Calculations with PBEsol in VASP gave the work function and surface energy of 6 films that contain aluminium, which are listed here.

<table>
<tr><th>crystal</th><th>crystal structure</th><th>film</th><th>work function (eV)</th><th>surface energy (J/m²)</th></tr>
<tr><td>Al2NiCu(100)</td><td>Imm2</td><td>8.2 Å</td><td>4.3</td><td>1.619</td></tr>
<tr><td>Al2NiAg(11-20)</td><td>R-3m</td><td>7.0 Å</td><td>4.5</td><td>1.453</td></tr>
<tr><td>Al3InCu2(110)</td><td>Fmm2</td><td>6.5 Å</td><td>4.4</td><td>1.068</td></tr>
<tr><td>AlGa(100)</td><td>C2/m</td><td>18.9 Å</td><td>4.2</td><td>0.732</td></tr>
<tr><td>TiAl4Mo(001)</td><td>C2/m</td><td>18.1 Å</td><td>4.3</td><td>1.856</td></tr>
<tr><td>YAlGe(010)</td><td>Cmcm</td><td>5.2 Å</td><td>3.0</td><td>1.362</td></tr>
</table>

The surface energy and the work function show no clear relation in this table.